Calculated surface energy and mean nearest-neighbour distance of films with (111) faces

For 8 films with (111) faces, the surface energy and mean nearest-neighbour distance were calculated with PBE. The calculations were run in the unnamed plane-wave code, and the results are collected in the table.

```
crystal     crystal structure    film  surface energy (J/m²)  mean nearest-neighbour distance (Å)
Ag(111)                   fcc   7.2 Å                    0.8                               2.9182
Pd(111)                   fcc  20.5 Å                    1.3                               2.7856
VPt3(111)          Cu3Au type   9.1 Å                    1.7                               2.6325
Cu3Pt(111)         Cu3Au type   8.6 Å                    1.4                               2.6031
La3In(111)         Cu3Au type   5.9 Å                    0.7                               3.3460
CoSi2(111)           fluorite  12.4 Å                    1.5                               2.3033
PdSe2(111)               Pa-3   7.3 Å                    0.6                               2.5157
Li2Se(111)       antifluorite  17.4 Å                    0.3                               2.5776
```

Between surface energy and mean nearest-neighbour distance, no clear connection can be made out for these crystals.